**Outward shift of the neighbours and maximum shift of a host atom across point defects in crystals that contain tellurium**

Using CP2K 2026.2 with PBE+D3(BJ), we calculated the outward shift of the neighbours and maximum shift of a host atom of 12 point defects in crystals that contain tellurium. The table summarises these values.

```
crystal	crystal structure	defect	mean outward shift of neighbours (Å)	max. shift of a host atom (Å)
Na2Li2TeSe	R3m	Te vacancy, cell of 23 atoms	-0.09	0.6
BiSb3Te4S2	R3m	Te vacancy (site 4 of 4), cell of 29 atoms	-0.18	0.4
Sb4Te3Se3	P2/m	Te vacancy (3-fold site), cell of 29 atoms	-0.15	0.4
BiTeCl	P6_3mc	Cl vacancy, cell of 23 atoms	-0.14	0.2
AlInHgTe4	I-4	Al-on-In antisite, cell of 35 atoms	-0.18	0.2
Sb2Te2Se	R3m	Sb-on-Te antisite (3-fold site), cell of 35 atoms	-0.12	0.1
LiSbTe2	R-3m	Sb-on-Te antisite, −1% biaxial strain in the (0001) plane, cell of 28 atoms	0.00	0.1
Cs3TeF	Pm-3m	Te vacancy, cell of 34 atoms	0.07	0.1
BiSb3Te5Se	R3m	Bi-on-Sb antisite (site 3 of 3), cell of 30 atoms	0.05	0.1
GeSb2Te2S2	–	S-on-Te antisite (next to 3 Sb), sheet, cell of 28 atoms	-0.04	0.0
In2CdTe4	I-4	In-on-Cd antisite, cell of 35 atoms	0.01	0.0
ZnCd2HgTe4	I-4	Hg-on-Cd antisite (site 1 of 2), cell of 40 atoms	0.02	0.0
```

Crystals with a larger outward shift of the neighbours mostly have a smaller maximum shift of a host atom, although this is a tendency rather than a strict rule. Not every pair follows this. Although the Te vacancy in Na2Li2TeSe has a larger outward shift of the neighbours than the Al-on-In antisite in AlInHgTe4 (-0.09 Å against -0.18 Å), its maximum shift of a host atom is larger (0.6 Å against 0.2 Å).